Table of lattice parameter a and density for crystals of space group P3_121 that contain oxygen

For 11 crystals of space group P3_121 that contain oxygen I ran PET-OMAD-S calculations in UPET to get the lattice parameter a and density. The values are in the table. I took the mean atomic mass from the formula, not from the calculations.

```
crystal  a (Å)  density (g/cm³)  mean atomic mass (u)
SnO2     5.231             5.06                 50.24
HfO2     6.129             4.81                 70.16
Ga2O3    5.180             4.67                 37.49
GeO2     4.984             4.26                 34.88
GaPO4    4.926             3.51                 27.45
BPO4     4.495             3.02                 17.63
Al2O3    5.073             2.76                 20.39
SiO2     4.958             2.58                 20.03
AlPO4    4.993             2.55                 20.33
B2O3     4.347             2.54                 13.92
TiO2     5.700             2.26                 26.62
```

HfO2 has the largest lattice parameter a in the table (6.129 Å), and B2O3 has the smallest lattice parameter a (4.347 Å). On the whole the lattice parameter a goes up with the mean atomic mass, with some exceptions. GaPO4 and AlPO4 do not fit the trend: mean atomic mass 27.45 u against 20.33 u, yet lattice parameter a 4.926 Å against 4.993 Å, so the lattice parameter a of GaPO4 is smaller. The same kind of break shows up for Ga2O3 and TiO2. With 37.49 u, Ga2O3 has a higher mean atomic mass than TiO2 with 26.62 u, but Ga2O3 ends up with the smaller lattice parameter a, 5.180 Å versus 5.700 Å. I followed one element down its group: SiO2 4.958 Å, GeO2 4.984 Å, SnO2 5.231 Å. The lattice parameter a rises at every step.